Using the unnamed code and r2SCAN+rVV10, we calculated the volume per atom, Fermi velocity and density for 8 crystals of space group Cmmm, and the table shows the results.

```
crystal	volume per atom (Å³)	mean Fermi velocity (×10⁵ m/s)	density (g/cm³)
TaRe	16.017	7.020	19.0
TaMo	16.561	6.769	13.9
TaW	16.650	6.579	18.2
TaNb	17.899	5.526	12.7
TiSi	14.284	4.644	4.4
Ba3Ni	47.548	3.084	4.1
Ba3Co	45.400	2.769	4.3
Ba3Cu	51.992	2.121	3.8
```

The density generally follows the Fermi velocity. Crystals with a higher Fermi velocity mostly show a higher density, even if not all of them do. TaMo and TaW go against this trend. TaMo has the higher Fermi velocity (6.769 ×10⁵ m/s against 6.579 ×10⁵ m/s), yet its density is lower, at 13.9 g/cm³ against 18.2 g/cm³. TaRe has the highest density in the table, at 19.0 g/cm³, and Ba3Cu the lowest, at 3.8 g/cm³.